The table lists band gap and surface energy for 14 films that contain phosphorus, calculated with PBEsol in Quantum ESPRESSO 7.5.

```
crystal            crystal structure    film  band gap (eV)  surface energy (J/m²)
Nb6AsP5(010)                    Imm2  15.1 Å            0.0                    3.1
TaNbAsP(100)                    Imm2  11.8 Å            0.0                    2.7
MnP(001)                        Pnma   8.7 Å            0.0                    2.4
AlBPN(11-20)                    P3m1   9.5 Å            1.5                    1.4
Ga4InP5(11-20)                   R3m   7.8 Å            1.2                    0.8
GaIn2P3(100)                   I-4m2  10.1 Å            0.9                    0.7
Al3Ga2AsP4(11-20)                R3m   3.9 Å            1.9                    0.7
Ga2In3As2P3(010)                Imm2   6.1 Å            0.0                    0.7
Ga2InAs2P(11-20)                P3m1   6.1 Å            0.4                    0.7
Al2Ga3Sb4P(100)                 Imm2   8.5 Å            0.3                    0.6
In4CdP4Se(11-20)                 R3m   8.4 Å            1.2                    0.6
GaIn4As3P2(11-20)                R3m   8.4 Å            1.1                    0.5
Mg3P2(111)                     Pn-3m  10.4 Å            1.3                    0.5
Li2GaPTe(110)                 P4/mmm  10.1 Å            0.0                    0.3
```

Of all entries, Nb6AsP5(010) has the highest surface energy and Li2GaPTe(110) the lowest surface energy, at 3.1 J/m² and 0.3 J/m². The band gap does not follow the surface energy in any clear way here. For the 8 crystals that contain gallium, the surface energy averages 0.6 J/m². The remaining crystals average 1.8 J/m².